The following 7 point defects in crystals that contain cobalt were calculated with PBEsol, using the unnamed plane-wave code. For each crystal the table shows the maximum atomic spin moment, density of states near the Fermi level and distance to the site's neighbours.

| crystal | crystal structure | defect | max. spin moment of an atom (μB) | DOS within 0.4 eV of the Fermi level (states/eV per atom) | mean distance to neighbours (Å) |
|---|---|---|---|---|---|
| FeCo2Ge | Heusler | Si-doped, cell of 32 atoms | 2.801 | 1.1 | 2.4071 |
| CoCu2Ag | P3m1 | 11.1% Fe | 2.770 | 0.7 | 2.6248 |
| MnCo7 | R-3m | Cu-doped, cell of 32 atoms | 2.732 | 1.3 | 2.4340 |
| Fe3Co5Pd2 | P3m1 | 11.1% Al | 2.640 | 1.2 | 2.5689 |
| Co9Cu5 | P3m1 | 11.1% Fe | 2.251 | 0.9 | 2.5065 |
| TiCo2 | cubic Laves | Fe-doped, cell of 24 atoms | 0.896 | 1.4 | 2.3046 |
| TiCo3 | Cu3Au type | Mn-doped, cell of 32 atoms | 0.000 | 1.3 | 2.4162 |

The distance to the site's neighbours ranges from 2.3046 Å for Fe-doped TiCo2 to 2.6248 Å for CoCu2Ag with 11.1% Fe. The density of states near the Fermi level and the distance to the site's neighbours tend to move in opposite directions here: a higher density of states near the Fermi level usually comes with a smaller distance to the site's neighbours. The trend does not hold for Cu-doped MnCo7 and Si-doped FeCo2Ge. The density of states near the Fermi level is 1.3 states/eV per atom for Cu-doped MnCo7 and 1.1 states/eV per atom for Si-doped FeCo2Ge, while the distance to the site's neighbours is 2.4340 Å and 2.4071 Å respectively, so the distance to the site's neighbours of Cu-doped MnCo7 is larger.